### Density and volume per atom for crystals that contain tin

The table lists density and volume per atom for 14 crystals that contain tin, calculated with GFN1-xTB in tblite. The mean atomic mass is not a calculated result. It follows from the formula.

```
crystal          density (g/cm³)  mean atomic mass (u)  volume per atom (Å³)
GeSn3 (P-4m2)               5.73                   107                  31.1
Ge2Sn3 (Cm)                 5.65                   100                  29.5
GeSn (P3m1)                 5.57                    96                  28.5
SiGeSn2 (P3m1)              5.08                    85                  27.6
SiGeSn2 (P2/c)              5.09                    85                  27.6
Ge5Sn3 (P-43m)              5.51                    90                  27.1
SiGe5Sn2 (Ama2)             5.08                    79                  25.7
Si4GeSn3 (Cm)               4.42                    68                  25.4
Si3Ge8Sn3 (Cm)              4.80                    73                  25.2
Si6GeSn (P1)                3.21                    45                  23.2
Ge12SnC3 (Pm)               5.30                    64                  20.1
W3SnS8 (Imm2)               7.26                    77                  17.7
Si3Sn (Fm-3m)               4.93                    51                  17.1
Si7SnC8 (F-43m)             3.72                    26                  11.5
```

Volume per atom ranges from 11.5 Å³ for Si7SnC8 to 31.1 Å³ for GeSn3. As mean atomic mass rises, volume per atom mostly rises too. Against this tendency, the mean atomic mass of W3SnS8 exceeds that of Si4GeSn3 (77 u against 68 u), while its volume per atom is smaller: 17.7 Å³ against 25.4 Å³. Mean volume per atom: 26.5 Å³ for the 11 crystals that contain germanium, 15.4 Å³ for the rest.